What follows is a table of 8 films with (001) faces. The work function, mean nearest-neighbour distance and density of states near the Fermi level in it were calculated at the PBEsol level with Quantum ESPRESSO 7.5.

| crystal | crystal structure | film | work function (eV) | mean nearest-neighbour distance (Å) | DOS within 0.2 eV of the Fermi level (states/eV per atom) |
|---|---|---|---|---|---|
| Au(001) | fcc | 4.1 Å | 5.4 | 2.843 | 0.37 |
| Ti(001) | fcc | 10.3 Å | 4.1 | 2.771 | 1.94 |
| Pd(001) | fcc | 15.5 Å | 5.2 | 2.734 | 2.19 |
| Cu2Ag2SnSb(001) | – | 13 Å, Sb at the surface | 4.7 | 2.689 | 0.37 |
| Mo(001) | bcc | 11.0 Å | 4.0 | 2.653 | 0.95 |
| V(001) | bcc | 5.9 Å | 3.8 | 2.488 | 1.60 |
| Ti2NbN3(001) | I4/mmm | 19.2 Å | 3.3 | 2.082 | 0.43 |
| Ti4VN5(001) | Immm | 22.2 Å | 3.3 | 2.057 | 0.48 |

There is a general tendency for the work function to be larger when the mean nearest-neighbour distance is larger, but it is a tendency, not a strict rule. For Ti(001) and Pd(001), the mean nearest-neighbour distance is 2.771 Å and 2.734 Å, and the work function is 4.1 eV and 5.2 eV. Here the crystal with the larger mean nearest-neighbour distance has the smaller work function, against the tendency.